Below are calculated values of the maximum atomic spin moment and maximum gap near the Fermi level for 12 point defects in crystals that contain sulfur. The method throughout was PBE, run in SIESTA. The geometries used here come from an earlier relaxation with PBEsol.

| crystal | crystal structure | defect | max. spin moment of an atom (μB) | max. gap near the Fermi level (eV) |
|---|---|---|---|---|
| Mo2TeSeS2 | – | 8.33% Fe, sheet | 1.251 | 0.4 |
| Mg8SeS7 | P3m1 | 4.76% P | 0.585 | 2.7 |
| CaSO4 | Cmcm | 16.7% Y | 0.545 | 5.9 |
| Zn6TeSeS4 | P3m1 | Sb-doped, cell of 36 atoms | 0.516 | 0.4 |
| Ga2CdS4 | I-4 | Sb-doped, cell of 35 atoms | 0.510 | 1.2 |
| MgS | P6_3mc | Mg vacancy (site 1 of 4), cell of 47 atoms | 0.443 | 3.0 |
| GaS | – | As-doped, sheet, cell of 36 atoms | 0.421 | 1.9 |
| Al2CdS4 | I-4 | In-doped, cell of 35 atoms | 0.317 | 2.2 |
| Ag5PS4Cl2 | Amm2 | Br-doped, cell of 36 atoms | 0.291 | 0.7 |
| Sb2S2IBr | – | 25% Se, sheet | 0.288 | 1.5 |
| Zn3CdSO3 | Pm | Ag-doped, +1.5% biaxial strain in the (001) plane, cell of 32 atoms | 0.265 | 0.3 |
| NbCu3S4 | P-43m | Cu-on-Nb antisite, cell of 32 atoms | 0.256 | 1.2 |

Of the crystals listed, CaSO4 with 16.7% Y has the largest maximum gap near the Fermi level, at 5.9 eV, whilst Ag-doped Zn3CdSO3 has the smallest, at 0.3 eV. No obvious pattern links the maximum gap near the Fermi level of these crystals to their maximum atomic spin moment.